We calculated the surface energy and band gap of 12 films that contain tellurium. The method was PBEsol, and the program was VASP.

```
crystal          crystal structure    film  surface energy (J/m²)  band gap (eV)
Ge5Te4S(010)                    Cm   8.2 Å                  0.320          0.588
TiTe2(001)                   Fd-3m   5.4 Å                  0.418          0.000
ZrGeTe(100)                 P4/nmm   7.8 Å                  1.329          0.000
PtTeSe(11-20)                 P3m1  11.8 Å                  0.959          0.000
Zn3Te2Se(11-20)               P3m1   4.2 Å                  0.270          2.402
MgCd3Te4(11-20)                R3m   9.2 Å                  0.288          1.662
ZrInAgTe3(010)              P2_1/m   4.1 Å                  0.335          0.979
MnTe2(001)                    Pa-3  12.6 Å                  0.580          0.000
GeSnTe2(11-20)                 R3m   8.6 Å                  0.315          0.445
TiAsTe(100)                   Immm   5.3 Å                  1.073          0.000
LiSbTe2(11-20)               P-3m1   8.5 Å                  0.391          0.584
BaTe(110)                rock salt  14.7 Å                  0.555          1.253
```

The surface energy and the band gap tend to move in opposite ways. A higher surface energy usually comes with a smaller band gap. GeSnTe2(11-20) and BaTe(110) are a counterexample. With 0.555 J/m² against 0.315 J/m², BaTe(110) has the higher surface energy. But its band gap is larger: 1.253 eV, against 0.445 eV for GeSnTe2(11-20). The surface energy ranges from 0.270 J/m² for Zn3Te2Se(11-20) to 1.329 J/m² for ZrGeTe(100).